# The minimum optical phonon frequency, maximum zone-centre phonon frequency without LO shift and lattice parameter a of crystals of space group R3 that contain sulfur

We calculated the minimum optical phonon frequency, maximum zone-centre phonon frequency without LO shift and lattice parameter a of 14 crystals of space group R3 that contain sulfur with SevenNet-l3i5 in SevenNet, and the results are listed below.

```
crystal     min. optical phonon at Γ (cm⁻¹)  max. phonon at Γ, no LO shift (cm⁻¹)  a (Å)
CoNi2SO6                             127.72                                818.52  4.996
Na2Ta2S3O3                           −54.91                                718.30  6.029
Li2Nb2S3O3                            38.62                                703.68  5.723
Na2Sb2S3O3                          −286.02                                636.08  5.519
Li2NbVS6                              79.29                                449.76  6.153
Li2TaNbS6                             49.57                                435.85  6.265
Al2Cu3S6                              71.22                                423.86  6.380
Li2NbSbS6                             70.04                                367.97  6.341
Al2GaInS6                             79.68                                358.84  6.268
ScAlGaInS6                            77.70                                346.06  6.338
Li2NbBiS6                             54.87                                344.73  6.397
Mg5ZnS6                               83.04                                336.94  6.955
Mg2GeSnS6                             79.22                                331.95  6.388
Sc2GaInS6                             62.86                                328.98  6.461
```

A larger lattice parameter a mostly goes with a lower maximum zone-centre phonon frequency without LO shift in this table, although the trend is not strict. Not all crystals follow this pattern. The lattice parameter a is larger for Na2Ta2S3O3 (6.029 Å) than for Na2Sb2S3O3 (5.519 Å), whereas the maximum zone-centre phonon frequency without LO shift of Na2Ta2S3O3 (718.30 cm⁻¹) is higher than that of Na2Sb2S3O3 (636.08 cm⁻¹). Al2Cu3S6 is a further exception. Its lattice parameter a is larger than that of Al2GaInS6 (6.380 Å against 6.268 Å), yet its maximum zone-centre phonon frequency without LO shift is higher than that of Al2GaInS6 (423.86 cm⁻¹ against 358.84 cm⁻¹). Of all the crystals in the table, Mg5ZnS6 has the largest lattice parameter a at 6.955 Å, while CoNi2SO6 has the smallest lattice parameter a at 4.996 Å. A quick reminder about the phonon frequencies listed here: a negative entry marks an imaginary frequency, and that tells us the structure is not stable in this form.